Crystals that contain lithium compared by band gaps

For 14 crystals that contain lithium, the band gaps listed here come from calculations with PBEsol+U, carried out in VASP. Before these calculations, the crystal structures had been relaxed with a different method, PBEsol. The mean atomic mass listed in the table is not a result of the calculations. It follows directly from the chemical formula.

| crystal | structure | band gap (eV) | mean atomic mass (u) |
|---|---|---|---|
| LiTaO3 | R3c | 3.71 | 47 |
| LiInO | P4/mmm | 0.00 | 46 |
| Li2La2Ti3O10 | I4/mmm | 2.65 | 35 |
| LiCuS | P4_2/mmc | 1.08 | 34 |
| Li2Cu2TeO6 | C2/m | 2.46 | 33 |
| K2LiVS4 | Fddd | 1.78 | 33 |
| Li2CoCl4 | Cmmm | 2.55 | 31 |
| Li2FeCl4 | Cmmm | 3.30 | 30 |
| Li2FeP2S6 | P312 | 0.00 | 29 |
| LiMgFe4O8 | F-43m | 0.00 | 27 |
| NaLiCo2O4 | R-3m | 2.33 | 26 |
| LiCoO2 | R-3m | 2.40 | 24 |
| LiCrO2 | C2/m | 2.88 | 23 |
| Li2TiO3 | Immm | 2.52 | 18 |

In this set of crystals, the band gap does not appear to depend in any clear way on the mean atomic mass. The 3 crystals in the table that contain sulfur have a mean band gap of 0.95 eV, compared with 2.25 eV for the rest.